## Calculated degree of spin polarisation near the Fermi level and volume per atom: crystals that contain manganese

This table covers 20 crystals that contain manganese. For each crystal it gives degree of spin polarisation near the Fermi level and volume per atom, as calculated with PBEsol in Quantum ESPRESSO.

| crystal | degree of spin polarisation (%) | volume per atom (Å³) |
|---|---|---|
| MnPtAs (half-Heusler) | 87 | 17.329 |
| MnPdSb (half-Heusler) | 59 | 19.123 |
| Mn3Al (I4/mmm) | 48 | 11.964 |
| MnFeCoNi (P2/m) | 41 | 10.354 |
| MnFeNi2 (Pmmm) | 40 | 10.851 |
| MnPt (CsCl type) | 40 | 14.535 |
| V2MnCo (P4/mmm) | 38 | 11.491 |
| MnFeCo (I4mm) | 38 | 11.055 |
| Mn2FeNi3 (Pmmm) | 31 | 11.432 |
| MnPdGe (P-62m) | 29 | 14.242 |
| BaNbMnAs2 (I-4m2) | 26 | 21.751 |
| Mn2FeSn (Ama2) | 25 | 13.203 |
| MgMn2Ni4Si (R-3m) | 23 | 11.736 |
| LaMn2Ge2 (I4/mmm) | 23 | 17.451 |
| Mn2CoAu (P4/mmm) | 21 | 13.506 |
| MnPtSn (P4_2/mmc) | 17 | 19.693 |
| MnHgSe2 (P3m1) | 16 | 26.538 |
| MnFeNi2 (F-43m) | 10 | 11.110 |
| MnPtGe (P4_2/mmc) | 10 | 17.209 |
| MnNiAgGe (F-43m) | 1 | 13.854 |

Of the crystals in the table, MnHgSe2 has the largest volume per atom, at 26.538 Å³. The smallest volume per atom belongs to MnFeCoNi, at 10.354 Å³. The degree of spin polarisation near the Fermi level does not follow the volume per atom in any clear way here. The volume per atom hardly separates MnPtAs (17.329 Å³) from LaMn2Ge2 (17.451 Å³). The degree of spin polarisation near the Fermi level does, at 87 % against 23 %.